The table below lists density of states near the Fermi level and work function for 8 films that contain oxygen. All values were calculated at the revPBE level with SIESTA 5.4.2. The input structures were relaxed with PBEsol prior to this work.

```
crystal        crystal structure   film  DOS within 0.2 eV of the Fermi level (states/eV per atom)  work function (eV)
ZrTi2N2O(110)               I4mm  6.6 Å                                                       0.41               1.994
SrFe2O3(100)                Cmmm  5.8 Å                                                       0.58               2.599
LiMoO2(11-20)               R-3m  4.1 Å                                                       0.49               2.659
HfTa2O6(100)              I4/mmm  3.5 Å                                                       0.19               2.887
Ca2CuO3(010)                Immm  3.8 Å                                                       0.62               3.499
TiNbO4(100)                I-4m2  7.8 Å                                                       0.18               3.538
VO2(001)                P4_2/mnm  7.0 Å                                                       0.43               4.397
Nb2VWO8(010)                Cmm2  6.8 Å                                                       0.43               4.711
```

Within this set, the density of states near the Fermi level does not follow the work function in any evident way. A similar work function does not imply a similar density of states near the Fermi level: Ca2CuO3(010) and TiNbO4(100) have work functions of 3.499 eV and 3.538 eV, but densities of states near the Fermi level of 0.62 states/eV per atom and 0.18 states/eV per atom. At the upper end of the density of states near the Fermi level range is Ca2CuO3(010) with 0.62 states/eV per atom. At the lower end is TiNbO4(100) with 0.18 states/eV per atom.